**Defect formation energy, outward shift of the neighbours and maximum shift of a host atom for a set of point defects in crystals that contain oxygen**

The following 12 point defects in crystals that contain oxygen are listed with their defect formation energy, outward shift of the neighbours and maximum shift of a host atom, as calculated with MACE-MPA-0 in the program MACE.

<table>
<tr><th>crystal</th><th>crystal structure</th><th>defect</th><th>defect formation energy (eV)</th><th>mean outward shift of neighbours (Å)</th><th>max. shift of a host atom (Å)</th></tr>
<tr><td>RuBi6O12</td><td>R-3</td><td>Bi vacancy, cell of 37 atoms</td><td>4.29</td><td>0.3</td><td>0.57</td></tr>
<tr><td>SrCaTi2O6</td><td>I-42m</td><td>Ti-on-Ca antisite, cell of 40 atoms</td><td>2.40</td><td>−0.1</td><td>0.54</td></tr>
<tr><td>Zr2HfSiO8</td><td>Cmmm</td><td>Hf vacancy, cell of 47 atoms</td><td>14.19</td><td>0.2</td><td>0.31</td></tr>
<tr><td>CaCO3</td><td>R-3c</td><td>O vacancy, cell of 29 atoms</td><td>5.44</td><td>−0.3</td><td>0.28</td></tr>
<tr><td>NbPO5</td><td>P4/nmm</td><td>O vacancy (next to 1 Nb), cell of 27 atoms</td><td>4.76</td><td>0.3</td><td>0.26</td></tr>
<tr><td>ScAlO3</td><td>R-3</td><td>Al vacancy, cell of 39 atoms</td><td>11.34</td><td>0.2</td><td>0.26</td></tr>
<tr><td>Mg2SiGeO6</td><td>R3</td><td>Mg vacancy (site 2 of 2), cell of 39 atoms</td><td>7.05</td><td>0.1</td><td>0.21</td></tr>
<tr><td>LuYO3</td><td>R32</td><td>O vacancy (site 2 of 2), cell of 29 atoms</td><td>6.51</td><td>0.2</td><td>0.20</td></tr>
<tr><td>AgO</td><td>P4_2/mmc</td><td>Ag vacancy, cell of 31 atoms</td><td>0.60</td><td>0.2</td><td>0.18</td></tr>
<tr><td>RbHf2GaO6</td><td>P4/mmm</td><td>Ga-on-Hf antisite, cell of 30 atoms</td><td>6.73</td><td>0.0</td><td>0.07</td></tr>
<tr><td>Mg4SiGeO8</td><td>Ima2</td><td>O vacancy (site 5 of 6), cell of 27 atoms</td><td>6.89</td><td>0.0</td><td>0.06</td></tr>
<tr><td>ZrHf3O8</td><td>Amm2</td><td>Zr-on-Hf antisite (site 2 of 2), cell of 24 atoms</td><td>0.61</td><td>0.0</td><td>0.03</td></tr>
</table>

Of the crystals in the table, the Bi vacancy in RuBi6O12 has the largest maximum shift of a host atom at 0.57 Å, and the Zr-on-Hf antisite in ZrHf3O8 has the smallest, at 0.03 Å. There is no obvious connection here between the outward shift of the neighbours and the maximum shift of a host atom. Taking the 3 crystals that contain hafnium as a group, their mean maximum shift of a host atom is 0.14 Å. The remaining crystals average 0.28 Å.

The energies assume neutral defects and take the pure elements as the source and sink of the exchanged atoms.